Band gap and ionisation energy in sheets that contain tellurium

What follows is a table of 8 sheets that contain tellurium. For each, the band gap and ionisation energy come from calculations with PBE+D3, carried out in CP2K. The crystal structures used here had been relaxed beforehand with a different method, PBE+D3(BJ).

```
crystal	form	band gap (eV)	ionisation energy (eV)
InTe	turned 180°, Te over Te	1.2	5.19
Bi2Te3	single layer	1.1	5.25
Bi4Te5Se	single layer	0.9	5.24
BiSb3Te6	single layer	0.8	5.02
Ga2TeSe	4 layers	0.6	4.67
Bi2Sb4Te3Se6	2 layers	0.5	5.20
In2Sb2Te3Se3	2 layers	0.4	5.36
GaTe	4 layers	0.3	4.58
```

The ionisation energy ranges from 4.58 eV for GaTe up to 5.36 eV for In2Sb2Te3Se3. The band gap does not appear to follow the ionisation energy in any clear way for this set of crystals. The crystals InTe and Bi2Sb4Te3Se6 have nearly the same ionisation energy, 5.19 eV and 5.20 eV, yet their band gap differs clearly: 1.2 eV against 0.5 eV.